The table lists 7 crystals that contain tantalum. For each, it gives the formation energy, Fermi velocity and volume per atom. All values were calculated with LDA in GPAW.

```
crystal	structure	formation energy (eV/atom)	mean Fermi velocity (×10⁵ m/s)	volume per atom (Å³)
TaVC2	P-6m2	-0.16	2.80	10.02
TiTaNb2	Pmmm	0.03	4.21	16.71
TaGaCu2	Heusler	0.07	3.84	13.32
TiTaMo2	Pmmm	-0.09	4.89	15.47
TaVF	Cm	-0.99	3.70	12.91
TiTa	CsCl type	0.09	4.02	16.31
TaVN2	P4/mmm	-1.34	5.05	9.39
```

TiTa has the highest formation energy in the table, at 0.09 eV/atom. TaVN2 has the lowest, at -1.34 eV/atom. The formation energy and the volume per atom tend to rise together. A higher formation energy usually comes with a larger volume per atom. Some crystals may not follow. Not every pair fits. TaVC2 has the higher formation energy, -0.16 eV/atom compared with -0.99 eV/atom for TaVF. Its volume per atom, 10.02 Å³, is smaller than the 12.91 Å³ of TaVF. Consider the crystals that contain vanadium. There are 3 of them. On average their formation energy is -0.83 eV/atom, against 0.03 eV/atom for the others.